Calculated Debye temperature and effective electron mass of crystals of space group Imm2 that contain selenium

Below are calculated Debye temperature and effective electron mass for 9 crystals of space group Imm2 that contain selenium. The values come from PBEsol calculations run in VASP.

| crystal | elastic Debye temperature (K) | electron mass (mₑ) |
|---|---|---|
| Cd3Te2Se | 167 | 0.05 |
| Al2Se2S | 279 | 0.37 |
| Ga2Se2S | 246 | 0.15 |
| Cd3SeS2 | 205 | 0.09 |
| In2Se2S | 177 | 0.11 |
| Mg4CdSe4S | 236 | 0.19 |
| Al2SeS2 | 311 | 0.38 |
| CaZn2SeS2 | 199 | 0.22 |
| Mg3Te2Se | 199 | 0.18 |

The largest effective electron mass belongs to Al2SeS2 and the smallest effective electron mass to Cd3Te2Se. Across the table, Debye temperature and effective electron mass largely rise together. The trend does not hold for Ga2Se2S compared with CaZn2SeS2. With a Debye temperature of 246 K against 199 K, Ga2Se2S still has the smaller effective electron mass, 0.15 mₑ against 0.22 mₑ. In the series Al2Se2S 0.37 mₑ, Ga2Se2S 0.15 mₑ, In2Se2S 0.11 mₑ, one element moves down its group, and the effective electron mass falls at each step.